### Listing of maximum shift of a host atom, maximum atomic spin moment and outward shift of the neighbours for point defects in crystals that contain antimony

The table lists maximum shift of a host atom, maximum atomic spin moment and outward shift of the neighbours for 9 point defects in crystals that contain antimony, calculated with PBE+D3(BJ) in VASP.

| crystal | crystal structure | defect | max. shift of a host atom (Å) | max. spin moment of an atom (μB) | mean outward shift of neighbours (Å) |
|---|---|---|---|---|---|
| SbOF | Pnma | Sb vacancy, cell of 23 atoms | 1.0 | 0.264 | 0.27 |
| BiSbTe2S | Cm | Bi vacancy (next to 3 S and 3 Te), cell of 29 atoms | 0.5 | 0.182 | 0.02 |
| AgSbBr4 | P2/m | Ag vacancy, cell of 23 atoms | 0.2 | 0.215 | 0.00 |
| Sb2S3 | C2/m | S-on-Sb antisite (3-fold site), cell of 30 atoms | 0.4 | 0.210 | -0.04 |
| SbSeI | Pnma | Se-on-I antisite, cell of 24 atoms | 0.2 | 0.266 | -0.18 |
| SbI3 | P-31m | I vacancy, cell of 23 atoms | 0.3 | 0.119 | -0.22 |
| Sb4Se3SI4 | Pm | Se-on-I antisite (site 3 of 4), cell of 24 atoms | 0.2 | 0.173 | -0.24 |
| SbSBr | Pnma | Sb vacancy, cell of 23 atoms | 2.2 | 0.144 | -0.52 |
| Sb2SeSI2 | Pmn2_1 | Sb vacancy (5-fold site), cell of 23 atoms | 2.2 | 0.134 | -0.56 |

Of all entries, the I vacancy in SbI3 shows the smallest maximum atomic spin moment, 0.119 μB, and the Se-on-I antisite in SbSeI the largest maximum atomic spin moment, 0.266 μB. Crystals with a larger outward shift of the neighbours tend to have a larger maximum atomic spin moment as well. Not every pair follows the rule. The outward shift of the neighbours of the Bi vacancy in BiSbTe2S is larger than that of the Se-on-I antisite in SbSeI, 0.02 Å against -0.18 Å, yet its maximum atomic spin moment, 0.182 μB, is smaller than that of the Se-on-I antisite in SbSeI, 0.266 μB. Of the crystals listed, 5 contain sulfur. Their mean maximum atomic spin moment is 0.169 μB, that of the others 0.216 μB.